# Notes on crystals of space group R3m: band gaps

The following 17 crystals of space group R3m were calculated with HSE06@PBE. The program was GPAW. The table shows their band gaps. The structures used here come from an earlier relaxation with PBE. The mean atomic mass depends only on the formula. It is therefore not an outcome of the calculations.

```
crystal,mean atomic mass (u),band gap (eV)
SnPbTeSe,133.12,0.47
HgPbS2,117.98,1.29
BaPbSO,98.15,2.72
InTlGeI3Cl3,97.65,0.87
GaAlSb2,85.06,0.64
KNbSe3,73.78,1.05
ZrSeS,67.42,1.01
Li4GaIn3Se8,67.11,0.93
Sn4SeS7,64.85,1.71
Al4In4SbAs3P4,64.85,1.34
AgGaS2,60.43,1.49
Si3Ge,39.22,1.10
NaLiBrCl,36.32,5.59
Al2CS,24.51,1.80
NaBS2,24.48,1.50
LiBS2,20.47,2.00
AlBN2,16.45,4.47
```

Among these crystals, the band gap of NaLiBrCl is largest, namely 5.59 eV. That of SnPbTeSe is smallest, namely 0.47 eV. The band gap and the mean atomic mass tend to move in opposite directions. Where the band gap is larger, the mean atomic mass is mostly lower. BaPbSO is an exception. Its band gap is larger than that of Si3Ge (2.72 eV against 1.10 eV). Yet its mean atomic mass, 98.15 u, is higher than that of Si3Ge, 39.22 u.

A caution is in order. Calculations like these do not establish that each crystal can be made, and some exist only on paper.